Manganese-doped crystals that contain oxygen: calculated distance to the site's neighbours and change in volume per atom

I calculated distance to the site's neighbours and change in volume per atom for 10 manganese-doped crystals that contain oxygen with rigid-ion Morse, using LAMMPS. The results are collected in the table below.

```
crystal   crystal structure                      defect  mean distance to neighbours (Å)  change in volume (%)
MgZnO2               Pmn2_1  Mn-doped, cell of 32 atoms                            2.068                   1.1
Cr2CoO4              spinel  Mn-doped, cell of 28 atoms                            2.029                   1.1
ZnO                wurtzite  Mn-doped, cell of 36 atoms                            2.056                   1.0
MgGeO3                  R-3  Mn-doped, cell of 40 atoms                            2.201                   0.8
MgZn5O6                  R3  Mn-doped, cell of 24 atoms                            2.065                   1.4
Mg2Zn3O5                 Cm  Mn-doped, cell of 30 atoms                            2.067                   1.2
NiO                    R-3m  Mn-doped, cell of 28 atoms                            2.147                   1.2
MgZn2O3              P6_3mc  Mn-doped, cell of 36 atoms                            2.071                   1.0
MgZn4O5                 R3m  Mn-doped, cell of 30 atoms                            2.063                   1.2
MgZn3O4                  Cm  Mn-doped, cell of 48 atoms                            2.065                   0.7
```

Comparing the distance to the site's neighbours with the change in volume per atom, I find no consistent pattern. Of all the crystals, Mn-doped MgZn5O6 has the largest change in volume per atom, at 1.4 %, and Mn-doped MgZn3O4 has the smallest, at 0.7 %. I obtain almost equal distances to the site's neighbours for Mn-doped MgZn5O6 and Mn-doped MgZn2O3, 2.065 Å and 2.071 Å, yet a change in volume per atom of 1.4 % for Mn-doped MgZn5O6 and 1.0 % for Mn-doped MgZn2O3.